Data: elastic constant C13 and volume per atom of crystals of three elements

For each of 15 crystals of three elements, the table gives elastic constant C13 and volume per atom. These are SevenNet-l3i5 results obtained with SevenNet 0.13.0.

| crystal | C13 (GPa) | volume per atom (Å³) |
|---|---|---|
| HfNbO4 (I-4m2) | 143.37 | 13.982 |
| ZrSi2Ge3 (I-4m2) | 66.96 | 23.487 |
| NiRuGe2 (P4/mmm) | 143.79 | 13.305 |
| CdGe2Te3 (P-3m1) | 33.99 | 27.629 |
| TiNbN2 (P-6m2) | 163.52 | 10.413 |
| BePbS2 (R-3m) | 45.09 | 18.573 |
| CoNi2Pt12 (I4/m) | 235.86 | 14.839 |
| HfCrN2 (P-6m2) | 56.39 | 10.463 |
| ZrHfN2 (P4/mmm) | 137.15 | 11.959 |
| Gd2BiN (P4/nmm) | 34.34 | 23.884 |
| Cd5Se4S (R3m) | 32.85 | 29.157 |
| Al6CoRu3 (P3m1) | 103.79 | 15.148 |
| NaTaAs2 (R-3m) | 34.13 | 21.441 |
| CdSnO3 (R32) | 91.83 | 13.534 |
| Mg4VO5 (I4/m) | 86.83 | 9.912 |

Crystals with a higher elastic constant C13 mostly have a smaller volume per atom. The tendency does not hold for CoNi2Pt12 and Mg4VO5. Although the elastic constant C13 of CoNi2Pt12 (235.86 GPa) is higher than that of Mg4VO5 (86.83 GPa), its volume per atom (14.839 Å³) is larger than that of Mg4VO5 (9.912 Å³). HfNbO4 and HfCrN2 form another exception: HfNbO4 has the higher elastic constant C13 (143.37 GPa against 56.39 GPa), yet its volume per atom is larger (13.982 Å³ against 10.463 Å³). Volume per atom ranges from 9.912 Å³ for Mg4VO5 to 29.157 Å³ for Cd5Se4S.